**Density of states near the Fermi level and Fermi velocity calculated for crystals with the rock-salt structure**

In this example, 7 crystals with the rock-salt structure are compared. Their density of states near the Fermi level and Fermi velocity were calculated with MS2, using VASP. For the relaxation of the crystal structures, which was done before these calculations, PBEsol had been used. The mean atomic mass is not calculated in the same way as the other columns. It is obtained from the formula alone.

```
crystal  DOS within 0.2 eV of the Fermi level (states/eV per atom)  mean Fermi velocity (×10⁵ m/s)  mean atomic mass (u)
CrN                                                          0.566                           2.355                 33.00
VN                                                           0.759                           4.520                 32.47
MoN                                                          0.809                           6.170                 54.98
HgSe                                                         0.493                           6.644                139.78
TiN                                                          0.390                           7.616                 30.94
NbN                                                          0.413                           9.226                 53.46
TaC                                                          0.302                           9.880                 96.48
```

The density of states near the Fermi level ranges from 0.302 states/eV per atom for TaC to 0.809 states/eV per atom for MoN. In general, the density of states near the Fermi level tends to be lower where the Fermi velocity is higher. This is a tendency, not a strict rule. The trend does not hold everywhere. Compared with CrN, MoN has a higher Fermi velocity (6.170 ×10⁵ m/s against 2.355 ×10⁵ m/s), but its density of states near the Fermi level is higher (0.809 states/eV per atom against 0.566 states/eV per atom).